# Table of formation energy and net spin moment per atom for crystals of space group C2/m

For 9 crystals of space group C2/m, the formation energy and net spin moment per atom were calculated with PBEsol. The program used was VASP. The table below shows the results. The mean atomic mass follows from the chemical formula alone, so it is not a calculated result.

| crystal | formation energy (eV/atom) | net moment per atom (μB) | mean atomic mass (u) |
|---|---|---|---|
| MnZnSe2 | −0.35 | 0.00 | 70 |
| Mn2Fe3 | 0.07 | 1.61 | 55 |
| NaVO2 | −2.15 | 0.00 | 26 |
| MnFe3Ni8 | −0.04 | 1.34 | 58 |
| Co3Ni8Pt | 0.00 | 0.88 | 70 |
| Co3Ni2 | 0.00 | 1.23 | 59 |
| Hf2NbVN4 | −1.58 | 0.05 | 70 |
| LiFeS2O8 | −1.56 | 0.42 | 21 |
| NaCrO2 | −1.96 | 0.00 | 27 |

When the crystals are compared by formation energy, those with a higher formation energy mostly also have a larger net spin moment per atom. Compare MnZnSe2 and Hf2NbVN4. MnZnSe2 has the higher formation energy, −0.35 eV/atom against −1.58 eV/atom. Its net spin moment per atom, however, is smaller: 0.00 μB against 0.05 μB. The mean formation energy is −1.89 eV/atom for the 3 crystals that contain oxygen and −0.32 eV/atom for the crystals that do not.